Calculated minimum direct gap and effective hole mass for single layers

Below are the minimum direct gap and effective hole mass of 15 single layers. None of these numbers are measured. They come from r2SCAN calculations done in VASP. For the structures themselves, a relaxation with PBE+D3(BJ) was done first, and these calculations start from it.

<table>
<tr><th>crystal</th><th>minimum direct gap (eV)</th><th>hole mass (mₑ)</th></tr>
<tr><td>HfIN</td><td>2.55</td><td>0.44</td></tr>
<tr><td>HfS2</td><td>2.42</td><td>0.27</td></tr>
<tr><td>WS2</td><td>2.05</td><td>0.41</td></tr>
<tr><td>WSeS</td><td>1.94</td><td>0.47</td></tr>
<tr><td>WMoSeS3</td><td>1.90</td><td>0.51</td></tr>
<tr><td>Mo2SeS3</td><td>1.81</td><td>0.59</td></tr>
<tr><td>SnSeS</td><td>1.69</td><td>0.38</td></tr>
<tr><td>MoSe2</td><td>1.66</td><td>0.63</td></tr>
<tr><td>WMoSe4</td><td>1.65</td><td>0.53</td></tr>
<tr><td>ZrSe2</td><td>1.40</td><td>0.19</td></tr>
<tr><td>Hf3Se2S4</td><td>1.33</td><td>0.23</td></tr>
<tr><td>MgIn2Se4</td><td>1.28</td><td>1.15</td></tr>
<tr><td>Bi2Sb4Te6Se3</td><td>1.21</td><td>0.47</td></tr>
<tr><td>GaB3AsN3</td><td>1.01</td><td>0.25</td></tr>
<tr><td>SiPbCS</td><td>0.80</td><td>0.45</td></tr>
</table>

I could not see any consistent connection between the minimum direct gaps and the effective hole masses in this set. The largest minimum direct gap in the table belongs to HfIN (2.55 eV), and the smallest to SiPbCS (0.80 eV).